Calculations with PBEsol, performed in Quantum ESPRESSO, provide the surface energy and minimum direct gap of the 12 films that contain barium gathered in the following table.

| crystal | crystal structure | film | surface energy (J/m²) | minimum direct gap (eV) |
|---|---|---|---|---|
| BaTiNi2Sb2(11-20) | R3m | 4.3 Å | 1.04 | 0.409 |
| Ba2CaMoO6(110) | Fm-3m | 11.8 Å | 0.91 | 2.234 |
| BaTa2O6(100) | Pbam | 9.1 Å | 0.83 | 3.463 |
| BaS(110) | rock salt | 11.2 Å | 0.73 | 1.583 |
| BaCdAsF(100) | P4/nmm | 10.9 Å | 0.68 | 0.922 |
| BaO(110) | rock salt | 7.8 Å | 0.67 | 1.922 |
| BaZn2As2(101) | I4/mmm | 3.9 Å | 0.63 | 0.593 |
| BaNaP(10-10) | P-62m | 13.6 Å | 0.62 | 0.607 |
| BaCd2Sb2(10-11) | P-3m1 | 3.7 Å | 0.40 | 1.025 |
| BaSrI2F2(010) | P2_1/m | 9.1 Å | 0.30 | 4.227 |
| BaSn2PbS4(010) | C2/m | 4.2 Å | 0.24 | 1.980 |
| BaSnS2(010) | P2_1/c | 12.0 Å | 0.23 | 1.813 |

The minimum direct gap does not follow the surface energy in any recognizable way across these crystals. The mean surface energy is 0.40 J/m² among the 3 crystals that contain sulfur and 0.68 J/m² among the remaining ones.